**Crystals of space group P4/mmm and their maximum atomic spin moments**

So far, 6 crystals of space group P4/mmm have been calculated with HSE06 in VASP, and their maximum atomic spin moments are listed in the table. All structures come from an earlier relaxation with PBE. The column of mean atomic masses follows from each formula and needs no calculation.

\begin{tabular}{lrr}
\hline
crystal & mean atomic mass (u) & max. spin moment of an atom (μB) \\
\hline
Mn6Hg2CN & 76 & 3.90 \\
TaFePb2O6 & 75 & 4.26 \\
Ba2TaFeO6 & 61 & 4.24 \\
Mn6Zn2CN & 49 & 3.53 \\
Mn6Cd2CN & 58 & 3.79 \\
Ba2TiVO6 & 47 & 0.97 \\
\hline
\end{tabular}

- The largest maximum atomic spin moment in the table belongs to TaFePb2O6, at 4.26 μB, and the smallest to Ba2TiVO6, at 0.97 μB.
- As a rule, a larger maximum atomic spin moment goes along with a higher mean atomic mass in this table.
- For TaFePb2O6 and Mn6Hg2CN, things go the other way: TaFePb2O6 leads in maximum atomic spin moment with 4.26 μB against 3.90 μB, but its mean atomic mass is lower, at 75 u compared with 76 u.